### Effective electron mass, band gap and effective hole mass in crystals of space group C2

For 13 crystals of space group C2, the effective electron mass, band gap and effective hole mass given below were obtained from PBEsol calculations performed in VASP.

| crystal | electron mass (mₑ) | band gap (eV) | hole mass (mₑ) |
|---|---|---|---|
| Mg3Zn3Ga4N8 | 0.13 | 1.06 | 0.40 |
| MgZnAs2O7 | 0.34 | 2.40 | 3.42 |
| YInSi2O7 | 0.46 | 3.62 | 2.36 |
| AlInCu2W4O16 | 1.63 | 0.81 | 2.23 |
| Zr2Se3S | 0.98 | 1.39 | 2.41 |
| NaLi3H8N4 | 0.52 | 2.62 | 2.85 |
| Al2GaIn4As7 | 0.03 | 0.32 | 0.07 |
| ZrHfTeSeS2 | 1.25 | 1.17 | 1.33 |
| Ga4N3F3 | 0.20 | 1.29 | 1.20 |
| Cd4P6ICl | 0.31 | 1.08 | 0.51 |
| Zn3SiGe2P6 | 0.18 | 0.33 | 0.19 |
| Li4YNbO6 | 0.96 | 3.48 | 1.76 |
| YAl2Ga2InN6 | 0.22 | 1.44 | 1.19 |

The effective electron mass ranges from 0.03 mₑ for Al2GaIn4As7 to 1.63 mₑ for AlInCu2W4O16. Across the table, effective hole mass and effective electron mass tend to increase together: crystals with a larger effective hole mass mostly have a larger effective electron mass. Comparing MgZnAs2O7 with ZrHfTeSeS2 gives a counterexample. The effective hole mass of MgZnAs2O7 (3.42 mₑ) exceeds that of ZrHfTeSeS2 (1.33 mₑ), while the effective electron mass of MgZnAs2O7 (0.34 mₑ) is smaller than that of ZrHfTeSeS2 (1.25 mₑ). Separating the 4 crystals that contain gallium from the others gives mean effective electron mass values of 0.15 mₑ and 0.74 mₑ, respectively.